**Tabulated elastic constant C12, elastic constant C44 and mean nearest-neighbour distance of crystals of space group Fm-3m**

The table below lists the elastic constant C12, elastic constant C44 and mean nearest-neighbour distance of 10 crystals of space group Fm-3m, calculated with MACE-MPA-0 in MACE.

| crystal | C12 (GPa) | C44 (GPa) | mean nearest-neighbour distance (Å) |
|---|---|---|---|
| Cs2TlMoF6 | 10 | 3.5 | 2.4434 |
| Ca6SiBiN2 | 28 | 38.0 | 2.6603 |
| ZrCoF6 | 41 | 13.6 | 2.0436 |
| Ba2NaBrO6 | 46 | 41.6 | 2.0998 |
| Sr2CdOsO6 | 77 | 17.2 | 2.1627 |
| NaNdZr2O6 | 83 | 57.5 | 2.2471 |
| Ba2TiSnO6 | 88 | 99.4 | 2.1872 |
| FeNi6Pt | 177 | 131.8 | 2.5535 |
| NiW3 | 247 | 89.8 | 2.6818 |
| AlRu3 | 293 | 119.5 | 2.6249 |

With 131.8 GPa, the elastic constant C44 of FeNi6Pt is the highest in the table. That of Cs2TlMoF6, 3.5 GPa, is the lowest. For most pairs of crystals, the one with the higher elastic constant C44 also has the higher elastic constant C12. One counterexample is Ca6SiBiN2, whose elastic constant C44 of 38.0 GPa is higher than that of ZrCoF6 (13.6 GPa). Its elastic constant C12 of 28 GPa is nevertheless lower than the 41 GPa found for ZrCoF6.